## Computed elastic constant C33, elastic constant C11, shear modulus and elastic constant C13 for crystals of three elements

This table covers 10 crystals of three elements. For each crystal it gives the elastic constant C33, elastic constant C11, shear modulus and elastic constant C13. The values come from calculations with PET-MAD-S 1.6 in UPET.

```json
[
  {"crystal": "CaHgF3", "structure": "R3c", "C33 (GPa)": 53.67, "C11 (GPa)": 98, "shear modulus (GPa)": 19, "C13 (GPa)": 45.66},
  {"crystal": "Li4AgBr5", "structure": "R-3m", "C33 (GPa)": 56.82, "C11 (GPa)": 53, "shear modulus (GPa)": 17, "C13 (GPa)": 19.53},
  {"crystal": "AlGaBi2", "structure": "P-4m2", "C33 (GPa)": 63.87, "C11 (GPa)": 81, "shear modulus (GPa)": 23, "C13 (GPa)": 33.10},
  {"crystal": "Al2InBi3", "structure": "P3m1", "C33 (GPa)": 82.82, "C11 (GPa)": 78, "shear modulus (GPa)": 23, "C13 (GPa)": 21.92},
  {"crystal": "LiCuH2", "structure": "P4/mmm", "C33 (GPa)": 122.41, "C11 (GPa)": 152, "shear modulus (GPa)": 48, "C13 (GPa)": 55.16},
  {"crystal": "InAu2Sb", "structure": "P-6m2", "C33 (GPa)": 140.52, "C11 (GPa)": 115, "shear modulus (GPa)": 25, "C13 (GPa)": 56.41},
  {"crystal": "Si6Ge7Sn", "structure": "R3m", "C33 (GPa)": 149.28, "C11 (GPa)": 135, "shear modulus (GPa)": 43, "C13 (GPa)": 37.61},
  {"crystal": "ScIrSb", "structure": "P-62m", "C33 (GPa)": 196.54, "C11 (GPa)": 199, "shear modulus (GPa)": 40, "C13 (GPa)": 98.87},
  {"crystal": "AlBP2", "structure": "P-4m2", "C33 (GPa)": 233.82, "C11 (GPa)": 205, "shear modulus (GPa)": 78, "C13 (GPa)": 60.40},
  {"crystal": "Zr7C3N4", "structure": "R-3m", "C33 (GPa)": 377.56, "C11 (GPa)": 409, "shear modulus (GPa)": 149, "C13 (GPa)": 129.50}
]
```

The elastic constant C13 ranges from 19.53 GPa for Li4AgBr5 to 129.50 GPa for Zr7C3N4. As a rule, a higher elastic constant C11 goes with a higher elastic constant C13 in this table. The tendency does not hold for LiCuH2 and InAu2Sb. The elastic constant C11 of LiCuH2 is 152 GPa, that of InAu2Sb is 115 GPa. The elastic constant C13 of LiCuH2 is 55.16 GPa, that of InAu2Sb is 56.41 GPa, so it is lower for LiCuH2.